Calculated surface energy and net spin moment per atom of films with (001) faces

The values in the table below are the surface energy and net spin moment per atom of 9 films with (001) faces, calculated with PBE using VASP.

```
crystal          crystal structure    film  surface energy (J/m²)  net moment per atom (μB)
Fe(001)                        bcc  21.3 Å                  2.577                     2.364
Ni(001)                        fcc  21.1 Å                  2.224                     0.628
Fe2Ni3(001)                   Immm  19.0 Å                  2.317                     1.457
CrCoSi2(001)                  P2_1   9.1 Å                  2.090                     0.445
Fe2CuAuBi2(001)              P-4m2   7.6 Å                  0.412                     0.895
NaGdO2(001)               I4_1/amd  10.6 Å                  0.630                     1.750
Ni3Pt2(001)                   C2/m  12.6 Å                  2.060                     0.586
Fe2N(001)                     Pbcn   9.5 Å                  1.579                     1.155
TiVSi4(001)                   P2/c   6.1 Å                  2.302                     0.147
```

I looked for a link between the net spin moment per atom and the surface energy, but within this table there is none that stands out. If you separate out the 4 crystals that contain iron, their mean net spin moment per atom is 1.468 μB, against 0.711 μB for the remaining ones.